The values in the table are computed ones: the volume per atom and bulk modulus of 11 crystals that contain arsenic, from PBEsol runs in VASP 6.6.1.

| crystal | structure | volume per atom (Å³) | bulk modulus (GPa) |
|---|---|---|---|
| In5SbAs2P2 | Imm2 | 28.3 | 56.2 |
| Ca3Ag3As2P | P-6 | 20.1 | 73.6 |
| TaAs | rock salt | 17.7 | 170.8 |
| La2AsP | P4/mmm | 27.6 | 74.2 |
| Al4Sb2AsP | Pmm2 | 25.3 | 64.4 |
| SrSiAs2 | I-42d | 24.8 | 49.1 |
| AlB2AsP2 | I-4m2 | 15.0 | 123.7 |
| In2BAsP2 | P3m1 | 21.4 | 72.2 |
| Al4AsP3 | Pm-3m | 16.5 | 103.8 |
| Ga5AsP4 | I-4 | 20.6 | 81.8 |
| CaAgAs | P-62m | 20.6 | 70.3 |

The volume per atom spans the range from 15.0 Å³ for AlB2AsP2 to 28.3 Å³ for In5SbAs2P2. Most crystals with a higher bulk modulus show a smaller volume per atom, but this holds as a tendency rather than a rule.

Compare La2AsP with CaAgAs. Although La2AsP has a higher bulk modulus (74.2 GPa versus 70.3 GPa), its volume per atom is larger (27.6 Å³ versus 20.6 Å³). For Ca3Ag3As2P the bulk modulus is 73.6 GPa, for La2AsP it is 74.2 GPa, almost the same. Their volume per atom, on the other hand, is 20.1 Å³ and 27.6 Å³.